### Table of density and volume per atom for crystals that contain gold

Calculations with PET-OMAD-S in UPET gave the density and volume per atom of 8 crystals that contain gold, which are collected in this table. No calculation was needed for the mean atomic mass, which followed from the formula.

| crystal | structure | density (g/cm³) | mean atomic mass (u) | volume per atom (Å³) |
|---|---|---|---|---|
| LiAu2P2 | I4/mmm | 8.7 | 92.6 | 17.654 |
| Rb2Hf2Au2PN3 | Fmm2 | 6.7 | 99.5 | 24.626 |
| TiCoAuMo | P4mm | 11.5 | 99.9 | 14.399 |
| NbAu3SeS3 | R3m | 6.9 | 107.4 | 25.829 |
| Zn2Au | antifluorite | 10.1 | 109.2 | 17.927 |
| Cu2AuSn | Pmmn | 11.9 | 110.7 | 15.404 |
| TiInAu | half-Heusler | 9.8 | 119.9 | 20.333 |
| InCu2Au2Sn | I4mm | 11.9 | 125.8 | 17.500 |

- Where the volume per atom was larger, the density was usually lower.
- InCu2Au2Sn and TiCoAuMo went against this. With a volume per atom of 17.500 Å³, InCu2Au2Sn exceeded TiCoAuMo, at 14.399 Å³, yet the density of InCu2Au2Sn was 11.9 g/cm³ and thus higher than the 11.5 g/cm³ of TiCoAuMo.
- InCu2Au2Sn was denser than TiCoAuMo despite its larger volume per atom. Its mean atomic mass of 125.8 u, against 99.9 u for TiCoAuMo, accounted for this.
- The largest volume per atom in the table, 25.829 Å³, was found for NbAu3SeS3. The smallest, 14.399 Å³, was found for TiCoAuMo.